**Crystals of space group R3m: calculated density, formation energy, mean nearest-neighbour distance and minimum direct gap**

For each of the 15 crystals of space group R3m below, the density, formation energy, mean nearest-neighbour distance and minimum direct gap were calculated with WC, using SIESTA.

| crystal | density (g/cm³) | formation energy (eV/atom) | mean nearest-neighbour distance (Å) | minimum direct gap (eV) |
|---|---|---|---|---|
| B5Sb4As | 5.87 | 0.312 | 2.22 | 0.86 |
| GeTe | 6.15 | −0.122 | 2.86 | 0.57 |
| GaIn3P4 | 4.55 | −0.223 | 2.49 | 0.47 |
| Zn2AsI | 5.12 | −0.242 | 2.49 | 0.32 |
| ZnCd4Te4Se | 5.85 | −0.288 | 2.70 | 0.47 |
| AlGa6As3P4 | 4.36 | −0.389 | 2.40 | 0.96 |
| Zn2TeS | 4.99 | −0.431 | 2.42 | 0.30 |
| Mg2Cd3Te5 | 4.97 | −0.519 | 2.81 | 1.13 |
| MgSnTeSe | 5.41 | −0.717 | 2.92 | 0.70 |
| MgPbS2 | 4.31 | −0.848 | 2.57 | 1.72 |
| RbIO3 | 4.83 | −0.936 | 2.12 | 1.60 |
| NaAgCl2 | 3.02 | −1.142 | 2.59 | 2.24 |
| BaHfO2F2 | 7.46 | −3.619 | 2.19 | 4.65 |
| SrHfO2F2 | 7.11 | −3.726 | 2.17 | 4.62 |
| CaHfO2F2 | 6.62 | −3.767 | 2.14 | 4.54 |

Crystals with a larger minimum direct gap generally have a lower formation energy, though not without exception. The tendency does not hold for B5Sb4As and Zn2TeS. Although B5Sb4As has a larger minimum direct gap (0.86 eV, against 0.30 eV for Zn2TeS), its formation energy of 0.312 eV/atom is higher than the −0.431 eV/atom of Zn2TeS. Among the 3 crystals that contain hafnium, the minimum direct gap averages 4.60 eV. Among the remaining crystals it averages 0.94 eV.